Elastic constant C11, elastic constant C33 and formation energy of crystals that contain germanium: calculated values

Calculations were carried out with SevenNet at the SevenNet-l3i5 level for 10 crystals that contain germanium. The elastic constant C11, elastic constant C33 and formation energy obtained are listed below.

<table>
<tr><th>crystal</th><th>C11 (GPa)</th><th>C33 (GPa)</th><th>formation energy (eV/atom)</th></tr>
<tr><td>Mn3Ni3GeP2 (P-6)</td><td>239.3</td><td>236.20</td><td>-0.501</td></tr>
<tr><td>ScCdGe (P6_3mc)</td><td>102.9</td><td>84.81</td><td>-0.383</td></tr>
<tr><td>GeSnTeSe (R3m)</td><td>68.0</td><td>34.45</td><td>-0.268</td></tr>
<tr><td>CoNiGe4 (R-3m)</td><td>137.7</td><td>142.47</td><td>-0.203</td></tr>
<tr><td>MnCoRu2Ge2 (P3m1)</td><td>277.0</td><td>251.69</td><td>-0.202</td></tr>
<tr><td>Ni4GeSn (P-6m2)</td><td>197.9</td><td>264.82</td><td>-0.196</td></tr>
<tr><td>Mn2Ni4HgGe (R-3m)</td><td>205.9</td><td>157.98</td><td>-0.091</td></tr>
<tr><td>Si5Ge6Sn (P3m1)</td><td>112.7</td><td>121.36</td><td>0.047</td></tr>
<tr><td>Ge3Sn3As8 (R3)</td><td>38.4</td><td>45.18</td><td>0.134</td></tr>
<tr><td>Si2Ge3C (I-4m2)</td><td>119.6</td><td>149.30</td><td>0.368</td></tr>
</table>

From the values obtained, no clear connection between the formation energy and the elastic constant C11 is found. Although CoNiGe4 and MnCoRu2Ge2 have almost equal formation energies (-0.203 eV/atom and -0.202 eV/atom), a clear difference in the elastic constant C11 is found, with 137.7 GPa against 277.0 GPa.